A table of maximum atomic spin moment and density of states near the Fermi level for cadmium-doped crystals

This table lists the maximum atomic spin moment and density of states near the Fermi level of 7 cadmium-doped crystals. All values were calculated with r2SCAN in the unnamed plane-wave code. All structures had already been relaxed with PBEsol. The calculations here used those structures.

```
crystal,crystal structure,defect,max. spin moment of an atom (μB),DOS within 0.4 eV of the Fermi level (states/eV per atom)
Ni,fcc,"Cd-doped, cell of 27 atoms",0.779,1.191
CoAg,R-3m,"Cd-doped, cell of 32 atoms",2.045,0.583
MgMnMo2N4,P-3m1,"Cd-doped, cell of 32 atoms",2.670,0.277
MnCuSb,I-4m2,"Cd-doped, cell of 24 atoms",4.087,0.259
MnCuO2,C2/m,"Cd-doped, cell of 36 atoms",3.365,0.176
MnCu2SnS4,I-42m,"Cd-doped, cell of 32 atoms",3.978,0.146
MnInO3,P6_3/mmc,"Cd-doped, cell of 30 atoms",3.211,0.078
```

Now compare density of states near the Fermi level and maximum atomic spin moment. Crystals with a higher density of states near the Fermi level mostly have a smaller maximum atomic spin moment. This is a tendency, not a strict rule. Here is a case that breaks the rule. Cd-doped MnCuSb has a density of states near the Fermi level of 0.259 states/eV per atom, Cd-doped MnInO3 one of 0.078 states/eV per atom. So the density of states near the Fermi level is higher for Cd-doped MnCuSb. Its maximum atomic spin moment is 4.087 μB, though, and that is larger than 3.211 μB for Cd-doped MnInO3. The mean maximum atomic spin moment is 3.810 μB for the 3 crystals that contain copper. It is 2.176 μB for the others in the table. In this set, Cd-doped MnCuSb has the largest maximum atomic spin moment: 4.087 μB. Cd-doped Ni lies at the other end, with 0.779 μB.